The following table reports calculated volume per atom, density of states near the Fermi level and formation energy for 8 crystals of space group Cm that contain gold. The calculations were made with PBE, and VASP was used throughout. Unlike the other columns, the mean atomic mass requires no calculation, being fixed by the formula.

| crystal | volume per atom (Å³) | DOS within 0.2 eV of the Fermi level (states/eV per atom) | mean atomic mass (u) | formation energy (eV/atom) |
|---|---|---|---|---|
| Sc2Nb2AgAu | 19.278 | 0.784 | 96.76 | −0.105 |
| Ni3Au2Sn2 | 16.975 | 0.652 | 115.35 | −0.097 |
| In2Ni3Au2 | 16.944 | 0.600 | 114.24 | −0.039 |
| Ni3Au2Sb2 | 17.072 | 0.580 | 116.22 | −0.089 |
| Cu2AuAsSe3S | 22.726 | 0.541 | 83.49 | −0.069 |
| Al2GaAuSb4 | 30.181 | 0.413 | 100.96 | −0.058 |
| In4AuSb5 | 35.126 | 0.381 | 126.50 | −0.050 |
| Au2As2TeSe2S3 | 27.836 | 0.376 | 92.55 | 0.038 |

In general, a higher density of states near the Fermi level is accompanied by a smaller volume per atom, though the relation is not strict. Compare Sc2Nb2AgAu and In2Ni3Au2: the density of states near the Fermi level is higher for Sc2Nb2AgAu (0.784 states/eV per atom against 0.600 states/eV per atom), whereas the volume per atom of Sc2Nb2AgAu is larger (19.278 Å³ against 16.944 Å³). This does not follow the tendency. Averaged over the 3 crystals that contain nickel, the volume per atom amounts to 16.997 Å³. For the others, the average is 27.029 Å³. With PBE, volumes tend to come out slightly too large. The densities are correspondingly somewhat too low. Calculations of this kind do not show whether all of these crystals can be made, and some of them exist only on paper.